**Calculated density and volume per atom: crystals of space group Im-3m**

Below are density and volume per atom for 6 crystals of space group Im-3m. The values were computed with PBE, using VASP. Mean atomic mass: from the formula, not from the calculations. Densities from PBE are usually slightly low, because its volumes are slightly larger than measured.

```
crystal,density (g/cm³),mean atomic mass (u),volume per atom (Å³)
Ta4Ge,12.7,159.29,20.9
OsO3,10.9,59.56,9.1
LaB6,5.0,29.11,9.6
Ti4B,4.3,40.46,15.8
Si4Ge,3.2,36.99,18.9
Mg7Se,2.3,31.14,22.6
```

The density of Ta4Ge, 12.7 g/cm³, is the highest in the table. That of Mg7Se, 2.3 g/cm³, is the lowest. Density and mean atomic mass tend to rise together: where density is higher, mean atomic mass is mostly higher. The tendency does not hold for LaB6 and Si4Ge. Although the density of LaB6 (5.0 g/cm³) is higher than that of Si4Ge (3.2 g/cm³), its mean atomic mass (29.11 u) is lower than that of Si4Ge (36.99 u). The density of Si4Ge is below that of LaB6 while its mean atomic mass is higher. Density is mean atomic mass divided by volume per atom, and the atoms of Si4Ge take up more room (18.9 Å³ against 9.6 Å³).